Results for gap between filled and empty levels and outward shift of the neighbours of oxygen vacancies

The gap between filled and empty levels and outward shift of the neighbours of 8 oxygen vacancies were calculated with r2SCAN by means of the unnamed code. The values are reported in the table below.

```
crystal	crystal structure	defect	gap between filled and empty levels (eV)	mean outward shift of neighbours (Å)
TaAlO4	Pbcn	O vacancy (next to 2 Al and 1 Ta), cell of 47 atoms	1.164	-0.034
WO3	P4/nmm	O vacancy (next to 2 W), cell of 31 atoms	0.000	0.211
SrW2O6	C2/m	O vacancy (site 1 of 2), cell of 26 atoms	0.712	-0.047
NbAlO4	Pbcn	O vacancy (next to 1 Al and 2 Nb), cell of 47 atoms	0.139	0.052
PbSb2S3O3	Cm	O vacancy (site 1 of 2), cell of 26 atoms	1.153	0.090
Li3AsO4	Pmn2_1	O vacancy (site 1 of 3), cell of 31 atoms	4.123	-0.210
MgZn4O5	I-4	O vacancy (next to 4 Zn), cell of 39 atoms	2.156	-0.212
MoO3	Pnna	O vacancy (next to 2 Mo), cell of 31 atoms	0.114	0.065
```

Among the crystals listed, the O vacancy in WO3 has the largest outward shift of the neighbours, at 0.211 Å, whereas the smallest outward shift of the neighbours, -0.212 Å, belongs to the O vacancy in MgZn4O5. The outward shift of the neighbours tends to be smaller where the gap between filled and empty levels is larger. An exception is provided by the O vacancy in PbSb2S3O3 and the O vacancy in NbAlO4. The gap between filled and empty levels is larger for the O vacancy in PbSb2S3O3, at 1.153 eV compared with 0.139 eV, yet the outward shift of the neighbours of the O vacancy in PbSb2S3O3 is larger, at 0.090 Å compared with 0.052 Å.